## Calculated mean nearest-neighbour distance and formation energy for crystals of two elements

For 11 crystals of two elements, the mean nearest-neighbour distance and formation energy were calculated with PET-OMat-S in UPET 0.3.1, and the results are collected below.

```
crystal,mean nearest-neighbour distance (Å),formation energy (eV/atom)
AlPd4 (I4/m),2.72,-0.52
BaSi2 (P6/mmm),2.77,-0.33
Al3Fe5 (Cmmm),2.46,-0.25
Ti2In5 (P4/mbm),3.00,-0.15
NbCr2 (cubic Laves),2.60,-0.04
Bi3Sb (Cm),3.05,0.00
Cu3Rh (Cmmm),2.59,0.03
MnFe3 (P4/mmm),2.44,0.04
Fe3Co5 (Amm2),2.47,0.05
NiCu5 (R-3m),2.37,0.41
NiC (Cmcm),1.70,0.55
```

The formation energy ranges from -0.52 eV/atom for AlPd4 up to 0.55 eV/atom for NiC. On the whole, the formation energy is lower where the mean nearest-neighbour distance is larger, although the rule is not strict. Bi3Sb and AlPd4 provide a counterexample. The mean nearest-neighbour distance of Bi3Sb is larger (3.05 Å against 2.72 Å), but the formation energy of Bi3Sb is higher (0.00 eV/atom against -0.52 eV/atom). NbCr2 and Al3Fe5 also go against the tendency. With 2.60 Å for NbCr2 and 2.46 Å for Al3Fe5, NbCr2 has the larger mean nearest-neighbour distance, and yet its formation energy of -0.04 eV/atom is higher than that of Al3Fe5 at -0.25 eV/atom.